The table below lists the maximum shift of a host atom, outward shift of the neighbours and defect formation energy of 15 point defects in crystals that contain boron, all calculated with PET-OMat-S in UPET.

```
crystal   crystal structure                                            defect  max. shift of a host atom (Å)  mean outward shift of neighbours (Å)  defect formation energy (eV)
CrB2                 P6/mmm                       B vacancy, cell of 23 atoms                           0.06                                 -0.06                         0.317
BAs             zinc blende                       B vacancy, cell of 31 atoms                           0.04                                 -0.04                         2.070
VMoB4                  Pmmm         B vacancy (site 2 of 2), cell of 23 atoms                           0.05                                 -0.03                        -0.056
Ni2B                 I4/mcm                      Ni vacancy, cell of 23 atoms                           0.14                                 -0.03                         1.510
B5P4N                    Cm         P vacancy (site 1 of 4), cell of 29 atoms                           0.58                                  0.05                         4.670
NbFeB                 P-62m         B vacancy (6-fold site), cell of 26 atoms                           0.12                                  0.09                         2.247
MgTiB2O6                R-3               Mg-on-Ti antisite, cell of 40 atoms                           0.11                                  0.10                         5.345
MgAl3B8                Pmmm         B vacancy (site 3 of 3), cell of 47 atoms                           0.14                                  0.11                         2.366
AlB4P2N3                 Cm  Al-on-P antisite (4-fold site), cell of 30 atoms                           0.18                                  0.13                         1.574
AlB5N6                   R3         B vacancy (site 1 of 3), cell of 47 atoms                           0.39                                  0.15                         7.424
BP              zinc blende                 P-on-B antisite, cell of 54 atoms                           0.20                                  0.20                         1.585
B4SbP3                P-43m                 P-on-B antisite, cell of 32 atoms                           0.24                                  0.23                         2.173
B2PN                   P3m1   P-on-B antisite (3-fold site), cell of 36 atoms                           0.36                                  0.36                         2.657
Ga3BAs4                P3m1        As vacancy (site 3 of 4), cell of 31 atoms                           0.36                                  0.36                         2.716
B3SbAs2                P3m1        As vacancy (site 1 of 2), cell of 23 atoms                           0.95                                  0.74                         4.044
```

There is a general tendency for the maximum shift of a host atom to be larger in crystals whose outward shift of the neighbours is larger. The tendency does not hold for every pair. The P-on-B antisite in BP has the larger outward shift of the neighbours (0.20 Å against 0.05 Å for the P vacancy in B5P4N), yet its maximum shift of a host atom of 0.20 Å is smaller than that of the P vacancy in B5P4N, at 0.58 Å.

At one end of the range stands the As vacancy in B3SbAs2, whose maximum shift of a host atom of 0.95 Å is the largest in the table, and at the other end the B vacancy in BAs, with 0.04 Å. Among the 3 crystals that contain arsenic, the maximum shift of a host atom averages 0.45 Å, whereas the others give a mean of 0.21 Å.

The energies listed are for neutral defects, where atoms are exchanged with the pure elements.